**Sheets that contain tellurium: electron affinity, ionisation energy and band gap**

Below are electron affinity, ionisation energy and band gap for 9 sheets that contain tellurium. All values come from r2SCAN calculations run in VASP 6.6.1. The crystal structures had been relaxed with PBE+D3(BJ) before these calculations.

| crystal | form | electron affinity (eV) | ionisation energy (eV) | band gap (eV) |
|---|---|---|---|---|
| Sc2Te3 | 3 layers | 4.9 | 5.5 | 0.6 |
| Bi2TeSe2 | 2 layers | 4.7 | 5.7 | 1.0 |
| Bi2Te2Se | turned 180°, Te over Te | 4.4 | 5.4 | 1.0 |
| Bi2Te3 | 3 layers | 4.4 | 5.0 | 0.7 |
| Sb2Te3 | 2 layers | 4.2 | 4.7 | 0.5 |
| PtTe2 | single layer | 4.1 | 4.9 | 0.8 |
| InTe | turned 180°, Te over In | 4.0 | 5.3 | 1.3 |
| MnBi2Te4 | 2 layers | 3.9 | 4.7 | 0.8 |
| MnBiSbTe4 | 2 layers | 3.9 | 4.5 | 0.6 |

Ionisation energy and electron affinity mostly change together, with higher ionisation energies going along with larger electron affinities. InTe and Sb2Te3 go against this. InTe has the higher ionisation energy (5.3 eV against 4.7 eV), yet its electron affinity, 4.0 eV, is smaller than that of Sb2Te3, 4.2 eV.